Crystals of space group P2/m: formation energy and volume per atom

Below are 6 crystals of space group P2/m. For each, formation energy and volume per atom were calculated with LDA, using the unnamed code.

| crystal | formation energy (eV/atom) | volume per atom (Å³) |
|---|---|---|
| GeSn3 | 0.045 | 30.868 |
| Ni2Cu3Au3 | 0.020 | 12.874 |
| Al5Ag | -0.021 | 15.852 |
| Cu3Pt | -0.076 | 11.991 |
| CoPd2RuSi8 | -0.419 | 14.353 |
| V3IrO8 | -2.300 | 9.605 |

Sorted by formation energy, the crystals show a mostly rising volume per atom. A crystal with a higher formation energy usually has a larger volume per atom. Compare Ni2Cu3Au3 and Al5Ag. For Ni2Cu3Au3, the formation energy is 0.020 eV/atom, for Al5Ag it is -0.021 eV/atom. So the formation energy of Ni2Cu3Au3 is higher. But the volume per atom of Ni2Cu3Au3, 12.874 Å³, is smaller than that of Al5Ag, 15.852 Å³. GeSn3 has the highest formation energy in the table, 0.045 eV/atom. The lowest formation energy belongs to V3IrO8, with -2.300 eV/atom.